## Calculation of effective hole mass and mean nearest-neighbour distance for crystals that contain sulfur

Listed below are the effective hole mass and mean nearest-neighbour distance of 10 crystals that contain sulfur. All values were calculated at the r2SCAN level, with VASP used throughout.

| crystal | hole mass (mₑ) | mean nearest-neighbour distance (Å) |
|---|---|---|
| AgHgPS3 (Cc) | 1.4 | 2.2441 |
| SrSeS (Cmme) | 0.8 | 2.5383 |
| Li4Se3S (P3m1) | 0.8 | 2.5197 |
| AlCuS2 (R-3m) | 0.7 | 2.2016 |
| Mg2CdHgSeS3 (Amm2) | 0.5 | 2.4955 |
| Cd6SeS5 (Cm) | 0.4 | 2.5558 |
| InCd2CuS4 (I-42m) | 0.4 | 2.3992 |
| Cd6TeSe3S2 (Pm) | 0.3 | 2.6109 |
| CdPb2S3 (Immm) | 0.3 | 2.8058 |
| Sn2Pb3Se3S2 (Cm) | 0.1 | 2.8473 |

Of all entries, Sn2Pb3Se3S2 has the largest mean nearest-neighbour distance and AlCuS2 the smallest, with 2.8473 Å and 2.2016 Å respectively. The effective hole mass and the mean nearest-neighbour distance are found to change in opposite directions in most cases. SrSeS goes against this: its effective hole mass is larger than that of InCd2CuS4 (0.8 mₑ against 0.4 mₑ), yet its mean nearest-neighbour distance is larger (2.5383 Å against 2.3992 Å).